## Values of maximum gap near the Fermi level, change in volume per atom and distance to the site's neighbours in titanium-doped crystals

Below are 13 titanium-doped crystals with their maximum gap near the Fermi level, change in volume per atom and distance to the site's neighbours, each calculated with PBEsol using VASP.

| crystal | crystal structure | defect | max. gap near the Fermi level (eV) | change in volume (%) | mean distance to neighbours (Å) |
|---|---|---|---|---|---|
| ZrO2 | P4_2/nmc | Ti-doped, cell of 24 atoms | 3.49 | −1.677 | 1.879 |
| HfO2 | P4_2/nmc | Ti-doped, +0.5% biaxial strain in the (001) plane, cell of 24 atoms | 3.49 | −1.936 | 1.882 |
| ScTaO4 | I4_1md | Ti-doped, cell of 36 atoms | 3.01 | −0.530 | 1.986 |
| LuPO4 | I4_1/amd | Ti-doped, cell of 36 atoms | 2.95 | −1.779 | 2.212 |
| LaAl2BiO6 | R32 | Ti-doped, cell of 40 atoms | 2.25 | −1.182 | 2.081 |
| Zn2Al3InO8 | Cm | Ti-doped, cell of 28 atoms | 2.15 | 2.583 | 1.919 |
| MgScSe2I | I-4m2 | Ti-doped, cell of 25 atoms | 1.42 | −1.038 | 2.446 |
| ScAlInN3 | P3m1 | Ti-doped, −1.5% biaxial strain in the (0001) plane, cell of 24 atoms | 1.30 | −0.904 | 2.179 |
| Sc2AlInN4 | P2/m | Ti-doped, cell of 32 atoms | 0.92 | 0.385 | 2.170 |
| Al5As2P3 | R3m | Ti-doped, cell of 30 atoms | 0.91 | 0.426 | 2.448 |
| Lu2CdS4 | spinel | Ti-doped, cell of 28 atoms | 0.76 | −2.153 | 2.492 |
| Al3Ga3As4P2 | P3m1 | Ti-doped, cell of 36 atoms | 0.27 | 0.544 | 2.440 |
| GaInAs2 | P-4m2 | Ti-doped, cell of 32 atoms | 0.26 | 0.378 | 2.500 |

- In most pairs of crystals, the one with the larger maximum gap near the Fermi level has the smaller distance to the site's neighbours.
- One exception involves Ti-doped LuPO4 and Ti-doped Zn2Al3InO8. The maximum gap near the Fermi level of Ti-doped LuPO4 (2.95 eV) exceeds that of Ti-doped Zn2Al3InO8 (2.15 eV), while its distance to the site's neighbours (2.212 Å) is larger than that of Ti-doped Zn2Al3InO8 (1.919 Å).
- A mean maximum gap near the Fermi level of 2.89 eV holds for the 6 crystals that contain oxygen, against 0.83 eV for the rest.